The table below gives calculated values of the density of states near the Fermi level, band gap, formation energy and mean nearest-neighbour distance for 6 crystals of space group P4/mmm that contain oxygen. All calculations used RPBE as implemented in SIESTA.

```
crystal    DOS within 0.2 eV of the Fermi level (states/eV per atom)  band gap (eV)  formation energy (eV/atom)  mean nearest-neighbour distance (Å)
Sr2TiNbO6                                                        0.2          0.000                       -3.04                                2.163
Ca2ScAuO4                                                        0.3          0.000                       -2.06                                2.256
Ca2AlAuO4                                                        0.2          0.000                       -1.76                                2.205
TiCdSO2                                                          0.1          0.000                       -1.75                                2.212
Ca2GaAuO4                                                        0.1          0.000                       -1.60                                2.242
Ca2InAuO4                                                        0.1          0.000                       -1.53                                2.299
```

Ca2InAuO4 shows the largest mean nearest-neighbour distance in the set, 2.299 Å, and Sr2TiNbO6 the smallest, 2.163 Å. There is a clear tendency for the mean nearest-neighbour distance to be larger in crystals whose formation energy is higher. Exceptions do occur. TiCdSO2 has a higher formation energy than Ca2ScAuO4 (-1.75 eV/atom against -2.06 eV/atom), yet its mean nearest-neighbour distance is smaller (2.212 Å against 2.256 Å). For Ca2AlAuO4 2.205 Å, Ca2GaAuO4 2.242 Å, Ca2InAuO4 2.299 Å, each step down the group raises the mean nearest-neighbour distance.